The rows hold 8 crystals that contain oxygen. Their effective electron mass and minimum direct gap are calculated values, obtained with RPBE in Quantum ESPRESSO. The structures were relaxed beforehand with PBE. Unlike the other values, mean atomic mass is taken directly from the formula.

\begin{tabular}{lrrr}
\hline
crystal & electron mass (mₑ) & minimum direct gap (eV) & mean atomic mass (u) \\
\hline
SiO2 (Cc) & 0.564 & 5.7 & 20 \\
CaSc2SnO6 (R-3) & 0.726 & 4.1 & 34 \\
ZrO2 (P4\_2/nmc) & 0.838 & 4.2 & 41 \\
ZrHfGe2O8 (Cm) & 0.590 & 3.3 & 45 \\
MgCdW2O8 (P2) & 2.315 & 3.2 & 53 \\
Sc2HfPbO6 (Pmn2\_1) & 2.893 & 3.2 & 57 \\
CaSnBi2O6 (R-3) & 0.593 & 2.9 & 67 \\
BaSrHfPbO6 (F-43m) & 0.321 & 2.2 & 71 \\
\hline
\end{tabular}

At the top for minimum direct gap stands SiO2, with 5.7 eV. At the bottom stands BaSrHfPbO6, with 2.2 eV. Where the mean atomic mass is higher, the minimum direct gap is mostly smaller.

One exception is ZrO2. Its mean atomic mass is higher than that of CaSc2SnO6, 41 u against 34 u. Yet its minimum direct gap is larger, 4.2 eV against 4.1 eV. The 3 crystals that contain hafnium have a mean minimum direct gap of 2.9 eV. The others average 4.0 eV.